For 7 crystals of two elements, we calculated the minimum optical phonon frequency, maximum zone-centre phonon frequency without LO shift, density of states near the Fermi level and mean nearest-neighbour distance with PBEsol, using the unnamed code, and collect the results in the following table.

```json
[
  {"crystal": "Sc3O", "structure": "P6_322", "min. optical phonon at Γ (cm⁻¹)": 149, "max. phonon at Γ, no LO shift (cm⁻¹)": 362.4, "DOS within 0.2 eV of the Fermi level (states/eV per atom)": 1.417, "mean nearest-neighbour distance (Å)": 2.22},
  {"crystal": "PtRh3", "structure": "Cu3Au type", "min. optical phonon at Γ (cm⁻¹)": 163, "max. phonon at Γ, no LO shift (cm⁻¹)": 233.6, "DOS within 0.2 eV of the Fermi level (states/eV per atom)": 1.530, "mean nearest-neighbour distance (Å)": 2.70},
  {"crystal": "InPd5", "structure": "P-62m", "min. optical phonon at Γ (cm⁻¹)": 86, "max. phonon at Γ, no LO shift (cm⁻¹)": 213.8, "DOS within 0.2 eV of the Fermi level (states/eV per atom)": 0.814, "mean nearest-neighbour distance (Å)": 2.76},
  {"crystal": "TaIr", "structure": "P4/mmm", "min. optical phonon at Γ (cm⁻¹)": 126, "max. phonon at Γ, no LO shift (cm⁻¹)": 178.9, "DOS within 0.2 eV of the Fermi level (states/eV per atom)": 0.723, "mean nearest-neighbour distance (Å)": 2.78},
  {"crystal": "HfW2", "structure": "cubic Laves", "min. optical phonon at Γ (cm⁻¹)": 132, "max. phonon at Γ, no LO shift (cm⁻¹)": 273.7, "DOS within 0.2 eV of the Fermi level (states/eV per atom)": 0.442, "mean nearest-neighbour distance (Å)": 2.82},
  {"crystal": "Au3Pt", "structure": "Cu3Au type", "min. optical phonon at Γ (cm⁻¹)": 96, "max. phonon at Γ, no LO shift (cm⁻¹)": 163.4, "DOS within 0.2 eV of the Fermi level (states/eV per atom)": 0.487, "mean nearest-neighbour distance (Å)": 2.86},
  {"crystal": "Sn3Sb", "structure": "I-42d", "min. optical phonon at Γ (cm⁻¹)": 25, "max. phonon at Γ, no LO shift (cm⁻¹)": 129.1, "DOS within 0.2 eV of the Fermi level (states/eV per atom)": 0.485, "mean nearest-neighbour distance (Å)": 3.03}
]
```

At the two ends of the range in density of states near the Fermi level are PtRh3, with 1.530 states/eV per atom, and HfW2, with 0.442 states/eV per atom. Looking down the table, one sees that the mean nearest-neighbour distance mostly runs opposite to the density of states near the Fermi level: crystals with a higher density of states near the Fermi level usually have a smaller mean nearest-neighbour distance. A comparison of PtRh3 with Sc3O runs against this tendency: PtRh3 has a higher density of states near the Fermi level (1.530 states/eV per atom against 1.417 states/eV per atom), and yet its mean nearest-neighbour distance, 2.70 Å, is larger than the 2.22 Å of Sc3O.